How crystals of space group P4/nmm that contain fluorine compare in maximum zone-centre phonon frequency without LO shift, minimum optical phonon frequency and lattice parameter a

For 11 crystals of space group P4/nmm that contain fluorine, we calculate the maximum zone-centre phonon frequency without LO shift, minimum optical phonon frequency and lattice parameter a with SevenNet-l3i5, running the calculations in SevenNet, and collect the results in the table below.

| crystal | max. phonon at Γ, no LO shift (cm⁻¹) | min. optical phonon at Γ (cm⁻¹) | a (Å) |
|---|---|---|---|
| HgHF | 634.2 | −895.10 | 3.897 |
| AuPbOF | 339.9 | −228.99 | 3.808 |
| AgPbOF | 306.2 | −132.62 | 3.824 |
| SnClF | 222.7 | −104.00 | 4.018 |
| LiPbOF | 551.7 | −94.62 | 3.634 |
| In2PF | 238.2 | 11.06 | 3.933 |
| ZnPbPF | 282.5 | 19.79 | 3.950 |
| PbClF | 260.8 | 33.09 | 4.159 |
| BaClF | 265.6 | 72.99 | 4.451 |
| SrClF | 301.6 | 100.61 | 4.169 |
| CaClF | 325.6 | 126.50 | 3.902 |

- The table shows an opposing tendency: a larger lattice parameter a usually goes with a lower maximum zone-centre phonon frequency without LO shift.
- The trend does not hold for SrClF and In2PF. The lattice parameter a of SrClF (4.169 Å) exceeds that of In2PF (3.933 Å), while the maximum zone-centre phonon frequency without LO shift of SrClF (301.6 cm⁻¹) is higher than the 238.2 cm⁻¹ of In2PF.
- Split the table in two: 3 crystals contain oxygen and average a lattice parameter a of 3.755 Å, and the remaining ones average 4.060 Å.

A minus sign in front of a phonon frequency marks it as imaginary. Whenever such a value appears, the structure is not stable in the form given here.